## Results for crystals that contain mercury: volume per atom and density

The table lists the volume per atom and density of 6 crystals that contain mercury, calculated with PBEsol in ABINIT 10.8.3.

```
crystal    structure  volume per atom (Å³)  density (g/cm³)
Zn2HgTeS2       P3m1                24.140              6.0
Na2HgO2       I4/mmm                15.333              6.0
SrHg       CsCl type                30.039              8.0
CdHgS2          P3m1                25.113              6.2
Hg3Te2Se       I-4m2                32.738              7.9
MgHg4Te5       I-4m2                34.325              7.1
```

The volume per atom mostly increases along with the density, with some exceptions. One exception is SrHg compared with MgHg4Te5. Its density of 8.0 g/cm³ exceeds the 7.1 g/cm³ of MgHg4Te5, while its volume per atom of 30.039 Å³ is smaller than the 34.325 Å³ of MgHg4Te5. For any crystal, density equals mean atomic mass over volume per atom. In units of u and Å³ this ratio is multiplied by 1.6605 to give g/cm³. A mean volume per atom of 30.401 Å³ is found for the 3 crystals that contain tellurium. The other crystals average 23.495 Å³.